Computed effective hole mass, band gap and formation energy of crystals of space group Immm

The table lists the effective hole mass, band gap and formation energy of 19 crystals of space group Immm, calculated with PBEsol in the unnamed code.

| crystal | hole mass (mₑ) | band gap (eV) | formation energy (eV/atom) |
|---|---|---|---|
| NaLi2F3 | 2.15 | 7.470 | -2.8288 |
| Hf2GeSnO8 | 1.66 | 1.974 | -2.5855 |
| Mg4ZnO5 | 2.15 | 3.214 | -2.4901 |
| Ti2GeSnO8 | 1.61 | 1.539 | -2.4102 |
| Ba2SrS3 | 0.54 | 2.083 | -2.1626 |
| HfGe3O8 | 1.56 | 1.592 | -2.1140 |
| Si3GeSn4O16 | 1.32 | 1.752 | -2.0192 |
| Ba3SrO8 | 2.69 | 2.234 | -1.9719 |
| KNa2Cl3 | 1.44 | 4.882 | -1.8785 |
| SiGe3Sn4O16 | 1.35 | 1.187 | -1.8025 |
| Sc2TeS2 | 0.25 | 0.502 | -1.7171 |
| Sc3Al2N5 | 0.40 | 0.519 | -1.7076 |
| Sc4GaN5 | 0.41 | 0.333 | -1.6532 |
| Sc4InN5 | 0.47 | 0.529 | -1.5928 |
| Mg2SnS3 | 0.22 | 0.872 | -1.0791 |
| Li9BiSb2 | 0.25 | 0.581 | -0.6251 |
| Al3In2N5 | 0.58 | 1.966 | -0.5387 |
| NaLiCu2Se2 | 0.89 | 0.793 | -0.4694 |
| CaMg3C8 | 1.34 | 1.787 | 0.4123 |

In most pairs of crystals, the one whose band gap is larger also has the larger effective hole mass. One departure from the trend concerns Ba2SrS3 and Ti2GeSnO8. The band gap is 2.083 eV for Ba2SrS3 and 1.539 eV for Ti2GeSnO8, while the effective hole mass is 0.54 mₑ and 1.61 mₑ respectively, so the effective hole mass of Ba2SrS3 is smaller. The mean effective hole mass is 1.76 mₑ for the 7 crystals that contain oxygen and 0.74 mₑ for all other crystals in the table.